### Crystals of space group Ia-3 and their calculated minimum direct gap, formation energy and lattice parameter a

The following table summarizes the minimum direct gap, formation energy and lattice parameter a of 6 crystals of space group Ia-3, as calculated with VASP at the PBEsol level.

| crystal | minimum direct gap (eV) | formation energy (eV/atom) | a (Å) |
|---|---|---|---|
| Sc2O3 | 3.84 | -3.665 | 9.81 |
| Co2O3 | 0.28 | -1.074 | 8.83 |
| Ga2O3 | 2.55 | -1.948 | 9.30 |
| Y2O3 | 4.13 | -3.701 | 10.54 |
| Al2O3 | 5.33 | -3.114 | 8.91 |
| La2O3 | 3.61 | -3.518 | 11.28 |

The lowest formation energy is obtained for Y2O3, with -3.701 eV/atom, and the highest for Co2O3, with -1.074 eV/atom. A larger lattice parameter a is generally accompanied by a lower formation energy, although the trend is not strict. An exception is found for Ga2O3 and Al2O3. The lattice parameter a of Ga2O3 is larger (9.30 Å against 8.91 Å), yet its formation energy is higher (-1.948 eV/atom against -3.114 eV/atom). Down the group, the formation energy varies without a consistent direction: Sc2O3 -3.665 eV/atom, Y2O3 -3.701 eV/atom, La2O3 -3.518 eV/atom.